This table holds shear modulus, elastic constant C44 and minimum optical phonon frequency of 9 crystals that contain oxygen, all worked out by calculation in SevenNet with SevenNet-0.

```
crystal,structure,shear modulus (GPa),C44 (GPa),min. optical phonon at Γ (cm⁻¹)
NbAlPb2O6,P4/mmm,86.44,87.7,-117
LaLuAl2O6,P-3m1,61.39,113.4,85
Y2O3,R-3c,58.68,62.3,136
LaSc2TiO6,P-3m1,37.12,62.0,-135
Cd4HgO5,I4/m,37.01,42.5,74
TiTaO4,I-4m2,35.46,31.1,83
CaZn5O6,R3,32.72,34.2,94
CuBiO3,R-3c,31.56,39.6,48
SrMoSnO6,P312,29.29,26.9,69
```

The lowest shear modulus is that of SrMoSnO6, 29.29 GPa. The highest is that of NbAlPb2O6, 86.44 GPa. The elastic constant C44 and the shear modulus broadly rise together in this table. CuBiO3 and TiTaO4 are an exception. The elastic constant C44 of CuBiO3, 39.6 GPa, exceeds that of TiTaO4, 31.1 GPa, yet the shear modulus of CuBiO3 is lower: 31.56 GPa against 35.46 GPa. The table lists imaginary frequencies as negative values. Where one appears, the structure is not stable in this form. Calculations of this kind do not show whether all of these crystals can be made. Some exist only on paper.